### Computed mean nearest-neighbour distance and surface energy for films with (110) faces

The table lists the mean nearest-neighbour distance and surface energy of 16 films with (110) faces, which we calculate with PET-MAD-S 1.6 in UPET 0.3.1.

```
crystal         crystal structure    film  mean nearest-neighbour distance (Å)  surface energy (J/m²)
Hf6Al2CN(110)                C2/m   9.5 Å                               2.3120                   2.33
W2Mo(110)                    Cmme   6.4 Å                               2.5898                   3.63
TlBr(110)               rock salt  13.9 Å                               3.1673                   0.16
W(110)                        bcc   9.0 Å                               2.6736                   3.53
InAuSn(110)                  I4mm  11.6 Å                               2.7846                   0.33
Hf2TiN3(110)               I4/mmm   8.9 Å                               2.1282                   1.42
WMo4(110)                    I4/m   9.9 Å                               2.6319                   3.25
Cs2ScInF6(110)              Fm-3m   6.7 Å                               2.2335                   0.13
CaGeN2(110)                 I-42d   7.7 Å                               1.9488                   1.40
YScAs2(110)                P4/mmm   5.6 Å                               2.7523                   0.74
CdF2(110)                fluorite  11.2 Å                               2.2874                   0.72
CuSi2N3(110)               Cmc2_1  14.2 Å                               1.7401                   1.67
SiS2(110)                   I-42d   7.8 Å                               2.0657                   0.66
PtIr4(110)                   I4/m   4.3 Å                               2.5269                   3.01
InSb(110)             zinc blende  13.8 Å                               2.8163                   0.47
Li2MgCd(110)              Heusler   9.5 Å                               2.8746                   0.70
```

We find no clear connection between the surface energy and the mean nearest-neighbour distance of these crystals. The mean nearest-neighbour distance ranges from 1.7401 Å for CuSi2N3(110) to 3.1673 Å for TlBr(110).